Crystals of space group P3m1: effective hole mass, mean nearest-neighbour distance and effective electron mass

The table that follows gathers 9 crystals of space group P3m1 together with their effective hole mass, mean nearest-neighbour distance and effective electron mass. The values are not measured but calculated, with PBEsol as implemented in VASP.

| crystal | hole mass (mₑ) | mean nearest-neighbour distance (Å) | electron mass (mₑ) |
|---|---|---|---|
| ScAl3N4 | 1.334 | 1.916 | 0.93 |
| NaAgCl2 | 1.309 | 2.750 | 0.37 |
| MgCdS2 | 0.496 | 2.470 | 0.19 |
| Y2Sc3InN6 | 0.406 | 2.295 | 0.31 |
| Al2B2PN3 | 0.380 | 1.702 | 0.56 |
| Mg2Cd4SeS5 | 0.378 | 2.498 | 0.15 |
| Al3In5N8 | 0.314 | 2.001 | 0.09 |
| In2BN3 | 0.150 | 1.852 | 0.07 |
| InAlSb2 | 0.085 | 2.721 | 0.04 |

Of the crystals in the table, ScAl3N4 has the largest effective electron mass, 0.93 mₑ, and InAlSb2 the smallest, 0.04 mₑ. Looking down the table, I see that the crystals with a larger effective electron mass mostly show a larger effective hole mass too. I note an exception in Al2B2PN3 and MgCdS2. Although Al2B2PN3 has a larger effective electron mass (0.56 mₑ) than MgCdS2 (0.19 mₑ), its effective hole mass of 0.380 mₑ is smaller than the 0.496 mₑ found for MgCdS2.